# Crystals of space group Cm that contain oxygen: minimum optical phonon frequency, mean nearest-neighbour distance and lattice parameter c

The table lists 7 crystals of space group Cm that contain oxygen. For each crystal it gives the minimum optical phonon frequency, mean nearest-neighbour distance and lattice parameter c. All values were calculated with PET-OMat-S+D3(BJ) in UPET 0.3.1.

\begin{tabular}{lrrr}
\hline
crystal & min. optical phonon at Γ (cm⁻¹) & mean nearest-neighbour distance (Å) & c (Å) \\
\hline
WMoO4 & 172 & 2.046 & 4.9228 \\
Y2VInO7 & 86 & 1.928 & 5.3505 \\
Ti2TaVO8 & 96 & 1.882 & 6.5995 \\
HfTi2VO8 & 77 & 1.877 & 6.6566 \\
ZrTi2VO8 & 84 & 1.876 & 6.6793 \\
TiZnWO6 & 26 & 1.850 & 6.4599 \\
Y2VAlO7 & 117 & 1.838 & 5.0339 \\
\hline
\end{tabular}

The minimum optical phonon frequency ranges from 26 cm⁻¹ to 172 cm⁻¹. The low end is TiZnWO6. The high end is WMoO4. Crystals with a larger lattice parameter c mostly have a lower minimum optical phonon frequency. This is a tendency, not a strict rule. ZrTi2VO8 and TiZnWO6 go against this tendency. ZrTi2VO8 has the larger lattice parameter c, 6.6793 Å against 6.4599 Å. Yet its minimum optical phonon frequency is higher, 84 cm⁻¹ against 26 cm⁻¹. Among the crystals here, 4 contain titanium. For these, the minimum optical phonon frequency averages 71 cm⁻¹. For all others it averages 125 cm⁻¹.

These results do not tell us whether every crystal here can be made. Some of them exist only on paper.